## Crystals that contain antimony, calculated longitudinal speed of sound and elastic constant C12

For 8 crystals that contain antimony, the longitudinal speed of sound and elastic constant C12 given below were calculated with PET-OMat-S, using UPET 0.3.1.

\begin{tabular}{lrr}
\hline
crystal & longitudinal speed of sound (km/s) & C12 (GPa) \\
\hline
AlFe2SbO6 (R3) & 7.09 & 137.61 \\
VRuSb (half-Heusler) & 5.00 & 125.98 \\
Ga2InSbN2 (I-4m2) & 4.16 & 79.05 \\
TiCrSb2 (P-3m1) & 4.44 & 59.70 \\
In6SbAs5 (P3m1) & 3.81 & 30.76 \\
SrHfSb2 (R-3m) & 3.54 & 27.55 \\
Ga2In2Sb3As (R3m) & 3.69 & 26.93 \\
ScSb (rock salt) & 4.43 & 23.36 \\
\hline
\end{tabular}

A higher elastic constant C12 tends to accompany a higher longitudinal speed of sound, though not in every case. Contrary to this tendency, the longitudinal speed of sound of In6SbAs5 (3.81 km/s) is lower than that of ScSb (4.43 km/s), even though the elastic constant C12 of In6SbAs5 (30.76 GPa) is higher than that of ScSb (23.36 GPa).

The mean longitudinal speed of sound is 3.89 km/s for the 3 crystals that contain indium and 4.90 km/s for the rest. The longitudinal speed of sound is highest for AlFe2SbO6, at 7.09 km/s, and lowest for SrHfSb2, at 3.54 km/s.